Films that contain platinum compared by work function and density of states near the Fermi level

The table lists the work function and density of states near the Fermi level of 6 films that contain platinum, which we calculate with r2SCAN in GPAW. The structures come from a prior relaxation with PBEsol.

```
crystal         crystal structure                     film  work function (eV)  DOS within 0.2 eV of the Fermi level (states/eV per atom)
Li2Pt(11-20)               P6/mmm                    8.3 Å               3.378                                                        0.2
SrPtGe3(100)                 I4mm                    9.0 Å               4.052                                                        0.3
TiAl3CuPt(010)               Amm2                    7.4 Å               4.175                                                        0.6
AlPt(001)                   P2_13                    9.7 Å               4.516                                                        0.3
PtTeSe(11-20)                P3m1                    7.8 Å               5.106                                                        0.6
Au5Pd3Pt2(001)                  –  12 Å, Pt at the surface               5.536                                                        0.7
```

The density of states near the Fermi level ranges from 0.2 states/eV per atom for Li2Pt(11-20) to 0.7 states/eV per atom for Au5Pd3Pt2(001). A higher density of states near the Fermi level largely goes together with a larger work function, though not for every pair of crystals. The tendency does not hold for TiAl3CuPt(010) and AlPt(001). With a density of states near the Fermi level of 0.6 states/eV per atom, TiAl3CuPt(010) exceeds AlPt(001) (0.3 states/eV per atom) in this respect, but its work function of 4.175 eV is smaller than that of AlPt(001), which is 4.516 eV.